Using SevenNet-l3i5 as implemented in SevenNet, we computed the outward shift of the neighbours, defect formation energy and maximum shift of a host atom of 8 point defects in crystals that contain zirconium, and the table shows them side by side.

| crystal | crystal structure | defect | mean outward shift of neighbours (Å) | defect formation energy (eV) | max. shift of a host atom (Å) |
|---|---|---|---|---|---|
| Zr2HfCN2 | P-3m1 | Hf-on-Zr antisite, cell of 24 atoms | -0.02 | -0.2 | 0.025 |
| ZrHf3O8 | P2/m | Zr-on-Hf antisite (site 1 of 2), cell of 24 atoms | 0.02 | 0.7 | 0.028 |
| Zr2Ga | I4/mcm | Zr-on-Ga antisite, cell of 24 atoms | 0.05 | 1.0 | 0.074 |
| ZrAlWC | P-6m2 | Zr vacancy, cell of 31 atoms | 0.00 | 3.2 | 0.079 |
| ZrTiN2 | R-3m | Zr vacancy, cell of 27 atoms | 0.08 | 2.5 | 0.092 |
| ZrCuSi2 | P4/nmm | Zr vacancy, cell of 31 atoms | -0.10 | 4.0 | 0.156 |
| ZrTaS4 | – | S-on-Ta antisite, sheet, cell of 36 atoms | 0.12 | 4.4 | 0.181 |
| ZrSi5N8 | I-4 | N vacancy (next to 3 Si), cell of 27 atoms | -0.03 | 4.8 | 0.193 |

The Hf-on-Zr antisite in Zr2HfCN2 has the lowest defect formation energy in the set, -0.2 eV, while that of the N vacancy in ZrSi5N8 is the highest, at 4.8 eV. Crystals with a larger maximum shift of a host atom tend to have a higher defect formation energy as well. One pair that goes against it is the Zr vacancy in ZrTiN2 and the Zr vacancy in ZrAlWC. Although the Zr vacancy in ZrTiN2 has the larger maximum shift of a host atom, 0.092 Å compared with 0.079 Å, its defect formation energy of 2.5 eV is lower than the 3.2 eV of the Zr vacancy in ZrAlWC. All defects here carry no charge. Their energies assume that atoms are exchanged with the pure elements.